Crystals that contain nitrogen: band gaps

Listed are 9 crystals that contain nitrogen together with their band gaps. The numbers come from calculations with r2SCAN0, run in VASP. The crystal structures were relaxed beforehand with HSE06, a different method from the one used for the values here. The mean atomic mass is not a calculated result. It follows directly from the chemical formula.

```
crystal          band gap (eV)  mean atomic mass (u)
ScB3N4 (P-43m)            5.22                 16.68
ScAl3N4 (P-43m)           5.55                 22.74
Al2PN (Cm)                1.79                 24.74
Al7GaP4N4 (P1)            1.84                 27.41
Al5Ga3P4N4 (P1)           1.98                 32.75
Al3Ga5P4N4 (P1)           2.10                 38.09
ScGa3N4 (P-43m)           4.65                 38.77
Ga2PN (Cm)                1.97                 46.11
SrZrN2 (R-3m)             2.08                 51.71
```

- The band gap spans a range from 1.79 eV for Al2PN up to 5.55 eV for ScAl3N4, which mark the smallest and largest values in the set.
- If you sort the entries by band gap, the mean atomic mass does not follow any clear pattern.
- A mean band gap of 5.14 eV is found for the 3 crystals that contain scandium, against 1.96 eV for the remaining ones.
- Consider ScB3N4 5.22 eV, ScAl3N4 5.55 eV, ScGa3N4 4.65 eV. Only one element differs between neighbours, moving down a group, and the band gap changes direction along the way.